Here we compare 11 crystals of space group P3m1 by their minimum direct gap, formation energy and volume per atom. All values come from calculations with LDA in CP2K.

| crystal | minimum direct gap (eV) | formation energy (eV/atom) | volume per atom (Å³) |
|---|---|---|---|
| ScAlB2N4 | 1.82 | -1.19 | 8.745 |
| Al2InBN4 | 1.30 | -0.95 | 10.288 |
| Si4SnC5 | 2.40 | 0.07 | 11.065 |
| Si3SnC4 | 2.79 | 0.14 | 11.318 |
| TiSi3O8 | 4.39 | -3.00 | 18.315 |
| Al2GaAs2P | 1.39 | -0.48 | 21.490 |
| MgCdSe2 | 1.16 | -0.85 | 26.769 |
| Al2TeSe | 1.27 | -0.51 | 26.900 |
| Ge2SnTe3 | 0.50 | -0.12 | 27.663 |
| Sc2GeSb2Te7 | 0.40 | -0.59 | 28.888 |
| ZnCd3Te4 | 0.69 | -0.36 | 31.975 |

As a rule, the volume per atom is smaller where the minimum direct gap is larger. Compare TiSi3O8 with ScAlB2N4: the minimum direct gap is 4.39 eV for TiSi3O8 and 1.82 eV for ScAlB2N4, while the volume per atom is 18.315 Å³ and 8.745 Å³. So the crystal with the larger minimum direct gap here has the larger volume per atom. The 4 crystals that contain tellurium have a mean volume per atom of 28.857 Å³, the others a mean of 15.427 Å³. Of all entries, ZnCd3Te4 has the largest volume per atom, at 31.975 Å³, and ScAlB2N4 the smallest volume per atom, at 8.745 Å³.